All values below come from PBEsol calculations in GPAW 26.7.0 and give the density of states near the Fermi level and defect formation energy of 9 carbon interstitials.

| crystal | crystal structure | defect | DOS within 0.4 eV of the Fermi level (states/eV per atom) | defect formation energy (eV) |
|---|---|---|---|---|
| CsSrGa4H4 | P2/m | C interstitial, cell of 41 atoms | 0.13 | 2.090 |
| MoSi2 | I4/mmm | C interstitial, cell of 28 atoms | 0.18 | 4.312 |
| Zr5CN4 | R-3m | C interstitial, cell of 31 atoms | 0.30 | 4.251 |
| YCdPt | I4mm | C interstitial, cell of 28 atoms | 0.34 | 1.945 |
| NbAl6W | C2/m | C interstitial, cell of 25 atoms | 0.38 | 1.706 |
| TaC | P6_3mc | C interstitial, cell of 37 atoms | 0.38 | 1.547 |
| Ti2InC | P6_3/mmc | C interstitial, cell of 33 atoms | 0.44 | 2.725 |
| CaIn | I4/mmm | C interstitial, cell of 33 atoms | 0.47 | 1.746 |
| Ti4C3 | C2/m | C interstitial, +3% biaxial strain in the (10-10) plane, cell of 29 atoms | 0.51 | 0.361 |

The highest defect formation energy belongs to the C interstitial in MoSi2 (4.312 eV), the lowest to the C interstitial in Ti4C3 (0.361 eV). Sorting by defect formation energy roughly reverses the order by density of states near the Fermi level: the higher the defect formation energy, the lower the density of states near the Fermi level, on the whole. Compare the C interstitial in Zr5CN4 with the C interstitial in CsSrGa4H4: the defect formation energy of the C interstitial in Zr5CN4 is higher at 4.251 eV (against 2.090 eV), but its density of states near the Fermi level of 0.30 states/eV per atom is higher than the 0.13 states/eV per atom of the C interstitial in CsSrGa4H4.

All defects here carry no charge, and their energies assume exchange of atoms with the pure elements.